Calculated degree of spin polarisation near the Fermi level and formation energy for crystals of three elements

The table lists 17 crystals of three elements. For each, it gives the degree of spin polarisation near the Fermi level and formation energy. All values were calculated with PBE in GPAW.

| crystal | degree of spin polarisation (%) | formation energy (eV/atom) |
|---|---|---|
| Hf2TiSe6 (Immm) | 63 | -0.86 |
| Co3IrSi4 (Pm) | 16 | -0.55 |
| Mn2AlB2 (Cmmm) | 29 | -0.46 |
| LiCeBi (half-Heusler) | 85 | -0.42 |
| MnAlNi (P6_3/mmc) | 42 | -0.33 |
| Fe3OsB4 (Pm) | 57 | -0.25 |
| TiTaCo6 (P4/mmm) | 60 | -0.24 |
| MnNiAs (half-Heusler) | 100 | -0.22 |
| TiCo4Ge (P-6m2) | 14 | -0.12 |
| InNi6Sn (P4/mmm) | 39 | -0.12 |
| MnCoTe (half-Heusler) | 100 | -0.06 |
| Co2NiIr (P2_1/m) | 28 | 0.03 |
| MnFe2Co (C2/m) | 36 | 0.05 |
| Co5NiPd (Cm) | 73 | 0.05 |
| ScFeTe3 (cubic perovskite) | 52 | 0.13 |
| Mn2NiAg (P4/mmm) | 56 | 0.16 |
| Cr3In2Fe3 (P-6m2) | 30 | 0.27 |

The formation energy and the degree of spin polarisation near the Fermi level show no clear relation in this table.